## Films with (100) faces: electron affinity, band gap and ionisation energy

Calculations with RPBE, carried out in GPAW 26.7.0, provide the electron affinity, band gap and ionisation energy of the 10 films with (100) faces listed in the table below. The calculations were performed on crystal structures that had first been relaxed with PBEsol.

| crystal | crystal structure | film | electron affinity (eV) | band gap (eV) | ionisation energy (eV) |
|---|---|---|---|---|---|
| Zn4CdSe4S(100) | Imm2 | 8.0 Å | 3.6 | 2.053 | 5.70 |
| ZrO2(100) | – | 8 Å, O at the surface | 3.5 | 3.722 | 7.19 |
| Sn2SeS(100) | Pmn2_1 | 4.1 Å | 3.8 | 0.928 | 4.74 |
| NaAlSi(100) | P4/nmm | 4.1 Å | 2.7 | 0.424 | 3.13 |
| Si5Ge2C3(100) | C2 | 15.3 Å | 4.1 | 0.425 | 4.49 |
| ZnCl2(100) | Pna2_1 | 12.8 Å | 3.5 | 3.315 | 6.83 |
| K2PtH4(100) | I4/mmm | 14.2 Å | 2.1 | 2.664 | 4.81 |
| SiO2(100) | Pna2_1 | 5.1 Å | 2.5 | 5.759 | 8.26 |
| AlFeF5(100) | Immm | 3.6 Å | 4.0 | 0.708 | 4.76 |
| In2SeS(100) | Pmn2_1 | 8.1 Å | 4.3 | 1.041 | 5.33 |

The band gap and the ionisation energy tend to increase together: crystals with a larger band gap mostly show a higher ionisation energy. Compared with AlFeF5(100), Sn2SeS(100) has the larger band gap (0.928 eV against 0.708 eV) and nevertheless the lower ionisation energy (4.74 eV against 4.76 eV), contrary to the tendency. Among these crystals, the ionisation energy is highest for SiO2(100) (8.26 eV) and lowest for NaAlSi(100) (3.13 eV).